### Screening crystals of space group P4/mbm that contain fluorine by band gap and formation energy

Here we give the band gap and formation energy for 7 crystals of space group P4/mbm that contain fluorine. These are calculated values, obtained with r2SCAN in GPAW 26.7.0. Mean atomic masses were not computed in this study but derived from the formulas.

```
crystal  band gap (eV)  formation energy (eV/atom)  mean atomic mass (u)
Tl3GeF7            3.9                       −2.32                 74.43
Cs3PtF5            3.3                       −2.44                 76.53
Cs3PdF5            2.7                       −2.47                 66.68
Cs3NiF5            2.0                       −2.60                 61.38
Tl3SiF7            3.9                       −2.63                 70.38
K3SiF7             7.2                       −3.29                 25.31
RbAlF4             8.2                       −3.62                 31.41
```

Sorting the table by formation energy shows the mean atomic mass mostly increasing along with it. The trend has exceptions. Tl3GeF7 has a higher formation energy than Cs3PtF5 (−2.32 eV/atom against −2.44 eV/atom), yet its mean atomic mass, 74.43 u, is lower than that of Cs3PtF5, 76.53 u. Down the group, the formation energy rises at each step: Cs3NiF5 −2.60 eV/atom, Cs3PdF5 −2.47 eV/atom, Cs3PtF5 −2.44 eV/atom. Averaged over the 3 crystals that contain caesium, the formation energy is −2.50 eV/atom. For the remaining crystals the mean is −2.96 eV/atom. The highest formation energy in the table, −2.32 eV/atom, is found for Tl3GeF7. At the other end, RbAlF4 has the lowest formation energy, −3.62 eV/atom.